# Results for crystals of two elements: minimum direct gap and volume per atom

We look at 9 crystals of two elements in this table. The minimum direct gap and volume per atom were calculated with RPBE, using SIESTA 5.4.2. The mean atomic mass is listed for comparison. It is worked out from the formula alone.

| crystal | mean atomic mass (u) | minimum direct gap (eV) | volume per atom (Å³) |
|---|---|---|---|
| Si3Sn (Imm2) | 50.7 | 0.228 | 24.5 |
| SnO2 (I-42d) | 50.2 | 2.350 | 22.9 |
| SiGe (C2/c) | 50.4 | 0.914 | 22.9 |
| Nb2O5 (I4/mmm) | 38.0 | 0.936 | 19.5 |
| Ta2O5 (I4/mmm) | 63.1 | 1.607 | 19.4 |
| La2O3 (P-3m1) | 65.2 | 4.092 | 17.1 |
| SiO2 (P6_222) | 20.0 | 5.769 | 14.2 |
| Si3N4 (P6_3/m) | 20.0 | 4.338 | 10.8 |
| Si3N4 (Fd-3m) | 20.0 | 3.309 | 8.6 |

In most cases a larger minimum direct gap goes with a smaller volume per atom. Take SiO2 and Si3N4 (Fd-3m). The minimum direct gap of SiO2 is larger, 5.769 eV against 3.309 eV. But its volume per atom is larger, 14.2 Å³ against 8.6 Å³. Of all crystals here, SiO2 has the largest minimum direct gap: 5.769 eV. Si3Sn has the smallest minimum direct gap: 0.228 eV.